This table brings together 7 crystals of space group I4/mmm and their mean nearest-neighbour distance and density of states near the Fermi level. The numbers come from optB86b-vdW calculations run in VASP.

```
crystal  mean nearest-neighbour distance (Å)  DOS within 0.2 eV of the Fermi level (states/eV per atom)
TaAl2Cu                                2.680                                                      1.089
TaPt2                                  2.747                                                      0.417
TiAl3                                  2.748                                                      0.347
Pt3Mo                                  2.750                                                      0.792
Pt3Re                                  2.752                                                      0.685
HfAl3                                  2.819                                                      0.290
ZrAl3                                  2.832                                                      0.269
```

Looking down the mean nearest-neighbour distance column, the largest value belongs to ZrAl3 (2.832 Å) and the smallest to TaAl2Cu (2.680 Å). The density of states near the Fermi level and the mean nearest-neighbour distance mostly pull in opposite directions here: a higher density of states near the Fermi level usually comes with a smaller mean nearest-neighbour distance. Pt3Mo goes against this: its density of states near the Fermi level is higher than that of TaPt2 (0.792 states/eV per atom against 0.417 states/eV per atom), yet its mean nearest-neighbour distance is larger (2.750 Å against 2.747 Å).